## Crystals of space group P3m1: mean nearest-neighbour distance and density of states near the Fermi level

For each of 10 crystals of space group P3m1, the file records the mean nearest-neighbour distance and density of states near the Fermi level as calculated with r2SCAN+rVV10 using VASP.

| crystal | mean nearest-neighbour distance (Å) | DOS within 0.2 eV of the Fermi level (states/eV per atom) |
|---|---|---|
| Re2SeS3 | 2.41 | 0.939 |
| TaNbMo | 2.76 | 0.902 |
| InAuSb2 | 2.70 | 0.509 |
| TaWTeS3 | 2.50 | 0.428 |
| MoSnSe4 | 2.63 | 0.243 |
| NiPdRuSi6 | 2.38 | 0.231 |
| ZrHf2C2N | 2.29 | 0.153 |
| HfTeO | 2.38 | 0.148 |
| GaBPN | 2.03 | 0.143 |
| Si7Sn | 2.38 | 0.068 |

As a rule, though not without exception, a larger mean nearest-neighbour distance is accompanied by a higher density of states near the Fermi level in this set. InAuSb2 and Re2SeS3 go against this tendency. The mean nearest-neighbour distance of InAuSb2 is larger (2.70 Å compared with 2.41 Å), but its density of states near the Fermi level, at 0.509 states/eV per atom, is lower than the 0.939 states/eV per atom of Re2SeS3.